# Point defects in crystals that contain phosphorus: maximum shift of a host atom and outward shift of the neighbours

The table lists maximum shift of a host atom and outward shift of the neighbours for 11 point defects in crystals that contain phosphorus. All values were calculated with PBEsol in the unnamed code.

| crystal | crystal structure | defect | max. shift of a host atom (Å) | mean outward shift of neighbours (Å) |
|---|---|---|---|---|
| AlGa3In2P6 | P3m1 | Ga vacancy (site 3 of 3), cell of 35 atoms | 0.211 | -0.1 |
| Ga2In4As3P3 | Cm | As vacancy (next to 3 Ga and 1 In), cell of 35 atoms | 0.988 | -0.2 |
| GaInSbP | R3m | Ga-on-In antisite (next to 1 P and 3 Sb), cell of 32 atoms | 0.173 | -0.1 |
| Ga4Sb2AsP | Cm | As vacancy, cell of 31 atoms | 2.361 | -0.6 |
| Ga2AsP | Pm | Ga vacancy (site 6 of 6), cell of 23 atoms | 0.208 | -0.1 |
| Al3Sb2P | Imm2 | P-on-Sb antisite, cell of 30 atoms | 0.228 | -0.2 |
| Al2In3As2P3 | R3m | In vacancy (site 2 of 3), cell of 29 atoms | 0.507 | -0.4 |
| InBP2 | R3m | P-on-In antisite, cell of 28 atoms | 0.168 | 0.0 |
| Ga2In3As3P2 | R3m | P-on-Ga antisite (next to 4 As), cell of 30 atoms | 0.083 | 0.0 |
| TiP | rock salt | Ti vacancy, cell of 31 atoms | 0.091 | -0.1 |
| AlGaSbP | R3m | Al vacancy, −2.25% biaxial strain in the (0001) plane, cell of 27 atoms | 0.473 | -0.4 |

The maximum shift of a host atom ranges from 0.083 Å for the P-on-Ga antisite in Ga2In3As3P2 to 2.361 Å for the As vacancy in Ga4Sb2AsP. Mostly, the maximum shift of a host atom is smaller in crystals whose outward shift of the neighbours is larger.

The As vacancy in Ga2In4As3P3 and the Al vacancy in AlGaSbP go against this. The As vacancy in Ga2In4As3P3 has the larger outward shift of the neighbours (-0.2 Å against -0.4 Å), yet its maximum shift of a host atom is larger: 0.988 Å against 0.473 Å. Of the crystals listed, 5 contain arsenic. For them the maximum shift of a host atom averages 0.829 Å. The remaining crystals average 0.224 Å.